We calculated the maximum shift of a host atom and defect formation energy of 11 point defects in crystals that contain cadmium with SevenNet-l3i5. The runs were done in SevenNet. The table below collects the results.

| crystal | crystal structure | defect | max. shift of a host atom (Å) | defect formation energy (eV) |
|---|---|---|---|---|
| CaCd3O4 | P4/mmm | Ca vacancy, cell of 31 atoms | 0.20 | 7.187 |
| Mg3CdF8 | Cmmm | F vacancy (next to 3 Mg), cell of 23 atoms | 0.28 | 5.814 |
| CdO | zinc blende | Cd vacancy, cell of 31 atoms | 0.31 | 2.099 |
| ZnCd5Se4S2 | P3m1 | Zn interstitial, cell of 37 atoms | 0.12 | 1.343 |
| ZnCdO2 | Pmm2 | O interstitial, +1% biaxial strain in the (100) plane, cell of 33 atoms | 0.82 | 1.242 |
| Cd2Hg3Te3Se2 | Cm | Hg vacancy (site 3 of 3), cell of 29 atoms | 0.33 | 0.863 |
| CdZnS2 | P3m1 | Cd-on-Zn antisite, cell of 36 atoms | 0.17 | 0.219 |
| Zn5CdS6 | P3m1 | Li interstitial, cell of 37 atoms | 0.13 | -0.571 |
| CdPt2Sn | P-6m2 | Sn-on-Cd antisite, cell of 32 atoms | 0.09 | -0.813 |
| MgZn2CdO4 | P3m1 | Zn-on-Cd antisite, cell of 32 atoms | 0.22 | -1.106 |
| Cd2HgSeS2 | P3m1 | F interstitial, cell of 25 atoms | 0.25 | -1.927 |

The maximum shift of a host atom spans from 0.09 Å for the Sn-on-Cd antisite in CdPt2Sn to 0.82 Å for the O interstitial in ZnCdO2. The table gives no clear link between the defect formation energy and the maximum shift of a host atom. The 4 crystals that contain oxygen have a mean maximum shift of a host atom of 0.39 Å. The remaining crystals average 0.20 Å. All defects are neutral, and their energies are given for exchange of atoms with the pure elements.